For 16 crystals of three elements, the minimum direct gaps were calculated with PBE using FLEUR. The results are tabulated below. Before these runs, the structures had been relaxed using PBEsol. Mean atomic mass was not a result of the runs. It was worked out from each formula.

```
crystal           mean atomic mass (u)  minimum direct gap (eV)
Ru2SiGe (P2_1)                    75.7                     0.29
Ga5Sb4P (I-4)                     86.7                     0.34
CaZn2As2 (P-3m1)                  64.1                     0.50
LiSbTe2 (R-3m)                    96.0                     0.76
ZnCd2Te3 (Imm2)                  112.2                     0.87
CaCd2P2 (P-3m1)                   65.4                     0.97
Ga4AsP3 (P-43m)                   55.8                     1.28
MgCdS2 (P4/mmm)                   50.2                     1.54
Tl2IBr (P4/mmm)                  153.9                     1.59
ZrTiO4 (R-3m)                     33.8                     1.88
K2PtCl4 (P4/mmm)                  59.3                     1.91
AlGa5N6 (P3m1)                    38.3                     2.18
Li7BiO6 (R3)                      25.3                     2.35
LaScO3 (P-3m1)                    46.4                     2.98
Sc3AlO6 (R3)                      25.8                     4.54
RbLuF4 (R-3m)                     56.1                     6.46
```

Crystals with a higher mean atomic mass mostly had a smaller minimum direct gap. Against this tendency, the minimum direct gap of Tl2IBr (1.59 eV) was larger than that of CaZn2As2 (0.50 eV), even though Tl2IBr had the higher mean atomic mass (153.9 u against 64.1 u). At the top of the range for minimum direct gap stood RbLuF4 with 6.46 eV, and at the bottom stood Ru2SiGe with 0.29 eV.